Listed below are 11 crystals that contain cadmium, each with its density, mean nearest-neighbour distance and band gap as calculated with PBEsol in the unnamed plane-wave code.

```
crystal            density (g/cm³)  mean nearest-neighbour distance (Å)  band gap (eV)
CdCu2SnS4 (I-4)              4.880                                 2.33          0.000
HfCdN2 (P3m1)                9.867                                 2.17          1.115
BeCd2Se3 (Cc)                5.510                                 2.36          1.247
CdPbAs2 (I-42d)              6.617                                 2.65          0.000
Cd2AsP3 (C2)                 4.870                                 2.35          0.625
ZnCdSi2Bi4 (I-4)             7.032                                 2.71          0.000
Ca2ZnCdO4 (Pmm2)             5.403                                 2.26          1.825
Ti2ZnCdO6 (R3)               5.620                                 1.92          3.105
Th2Cd (I4/mcm)              11.239                                 3.11          0.000
Cd5Te3Se2 (I-4m2)            5.785                                 2.72          0.443
CrCdSeS (R3m)                6.130                                 2.56          0.000
```

CdCu2SnS4 and BeCd2Se3 have nearly the same mean nearest-neighbour distance (2.33 Å and 2.36 Å) but clearly different band gaps (0.000 eV and 1.247 eV). As a rule, the band gap tends to be smaller where the mean nearest-neighbour distance is larger. An exception appears with Cd5Te3Se2 and CdCu2SnS4. Although Cd5Te3Se2 has the larger mean nearest-neighbour distance (2.72 Å against 2.33 Å), its band gap of 0.443 eV is larger than the 0.000 eV of CdCu2SnS4. Splitting the table, the 3 crystals that contain zinc average 1.643 eV in band gap, and the rest 0.429 eV.

Whether every one of these crystals can be made is not something these calculations reveal, and some exist only on paper.